For 10 crystals of space group Pmm2, the volume per atom and density were calculated at the PET-MAD-S 1.6 level in UPET. The results are tabulated below. The mean atomic mass column was taken from the formula, not from the calculations.

| crystal | mean atomic mass (u) | volume per atom (Å³) | density (g/cm³) |
|---|---|---|---|
| CuAu3 | 164 | 16.412 | 16.55 |
| MgCdHg2Se4 | 107 | 28.644 | 6.19 |
| Ti2Ta2Si3Ge | 77 | 15.345 | 8.31 |
| NbWCN | 76 | 10.764 | 11.68 |
| ZrTiPb2O6 | 65 | 13.767 | 7.83 |
| TiWN2 | 65 | 9.864 | 10.93 |
| ZrHf3O8 | 63 | 11.162 | 9.36 |
| ZrHfGe2O6 | 51 | 13.898 | 6.10 |
| Sc2AlIn3N6 | 45 | 11.470 | 6.58 |
| BAsC2 | 27 | 9.114 | 5.00 |

As a rule, where the mean atomic mass was higher, the volume per atom was larger too. NbWCN and ZrHfGe2O6 went against this trend. NbWCN had the higher mean atomic mass of the two (76 u against 51 u), yet its volume per atom was smaller: 10.764 Å³ against 13.898 Å³. The volume per atom ranged from 9.114 Å³ for BAsC2 to 28.644 Å³ for MgCdHg2Se4.